Listed below are the calculated band gap and effective electron mass of 8 crystals that contain strontium. The calculations were done with PBEsol in VASP.

```
crystal          structure  band gap (eV)  electron mass (mₑ)
SrCa3O4               R-3m           3.31                0.54
Ba3Sr2Ta2Nb2O15       P3m1           3.05                0.77
Sr2HfSnO6             Pmna           2.82                0.39
SrHfAl2O6           P4/mmm           2.11                0.55
Sr2SnPbO6             I4/m           0.93                0.26
Ba3SrZr2Pb2O12        I4mm           0.68                0.22
Sr6GeCO2              Imm2           0.67                0.23
SrSi2                 Pnma           0.46                0.34
```

Looking down the table, one sees that the effective electron mass mostly follows the band gap: crystals with a larger band gap usually have a larger effective electron mass. A comparison of Ba3SrZr2Pb2O12 with SrSi2 runs against this tendency: Ba3SrZr2Pb2O12 has a larger band gap (0.68 eV against 0.46 eV), and yet its effective electron mass, 0.22 mₑ, is smaller than the 0.34 mₑ of SrSi2. The band gap is largest for SrCa3O4 (3.31 eV) and smallest for SrSi2 (0.46 eV).

It is common for PBEsol to give band gaps that are smaller than the measured ones. Not all of these crystals are necessarily possible to make. Calculations like these cannot settle that, and some are known only on paper.